### Crystals of space group Immm that contain molybdenum: calculated density of states near the Fermi level, lattice parameter b and mean nearest-neighbour distance

The following table reports calculated values of the density of states near the Fermi level, lattice parameter b and mean nearest-neighbour distance for 8 crystals of space group Immm that contain molybdenum, obtained at the LDA level in VASP 6.6.1.

\begin{tabular}{lrrr}
\hline
crystal & DOS within 0.2 eV of the Fermi level (states/eV per atom) & b (Å) & mean nearest-neighbour distance (Å) \\
\hline
VMo3 & 0.510 & 4.3420 & 2.6540 \\
Co2MoB4 & 0.256 & 3.0156 & 1.9107 \\
Ru2MoB4 & 0.461 & 3.2682 & 1.9853 \\
NbMo3 & 0.509 & 4.4484 & 2.7111 \\
ZrMo4N5 & 0.504 & 4.2582 & 2.1153 \\
WMo3 & 0.576 & 4.4153 & 2.7044 \\
TiMo3 & 0.631 & 4.3732 & 2.6655 \\
Fe2MoB4 & 0.561 & 3.0547 & 1.9160 \\
\hline
\end{tabular}

The lattice parameter b spans the range from 3.0156 Å for Co2MoB4 to 4.4484 Å for NbMo3. The mean nearest-neighbour distances and the lattice parameters b place the crystals in one and the same order. A mean lattice parameter b of 3.1128 Å is found for the 3 crystals that contain boron, whereas the others reach an average of 4.3674 Å.